Calculations with PBE in VASP yield the density and mean nearest-neighbour distance of 18 crystals of space group Pmmm, which the table collects. Unlike the other columns, the mean atomic mass is taken from the formula, not from the calculations.

| crystal | density (g/cm³) | mean atomic mass (u) | mean nearest-neighbour distance (Å) |
|---|---|---|---|
| AlAuPt10As2 | 16.86 | 166.0 | 2.5907 |
| FeNiAuPt | 14.80 | 126.6 | 2.6709 |
| Ta5NbC6 | 13.18 | 89.1 | 2.2344 |
| Mn6NiPt5 | 12.83 | 113.6 | 2.6591 |
| CoNiRu2 | 10.77 | 79.9 | 2.5819 |
| GaFe2Cu2Ag3 | 8.91 | 79.0 | 2.6685 |
| HfAlB4 | 7.42 | 41.5 | 1.9829 |
| CoSnO2 | 6.83 | 52.4 | 2.2734 |
| ZrNbB4 | 6.45 | 37.9 | 2.0280 |
| LiLaPbP2 | 6.21 | 83.0 | 2.7035 |
| ZrHfTiGeO8 | 6.19 | 43.2 | 1.9836 |
| VCoSi2 | 5.84 | 41.5 | 2.4901 |
| Cr3AlB4 | 5.38 | 28.3 | 1.9619 |
| TiVC2 | 5.09 | 30.7 | 2.0934 |
| Ti2AlCu | 5.06 | 46.6 | 2.6583 |
| Y2Sc3AlN6 | 4.77 | 35.3 | 2.2646 |
| Al3In | 4.15 | 48.9 | 2.8817 |
| ScVH2 | 3.90 | 24.5 | 1.8457 |

Of the crystals in the table, Al3In has the largest mean nearest-neighbour distance, 2.8817 Å, and ScVH2 the smallest mean nearest-neighbour distance, 1.8457 Å. The mean atomic mass and the mean nearest-neighbour distance mostly rise together: crystals with a higher mean atomic mass usually show a larger mean nearest-neighbour distance. Compare AlAuPt10As2 and Al3In: the first has the higher mean atomic mass, 166.0 u against 48.9 u, but its mean nearest-neighbour distance is smaller, 2.5907 Å against 2.8817 Å.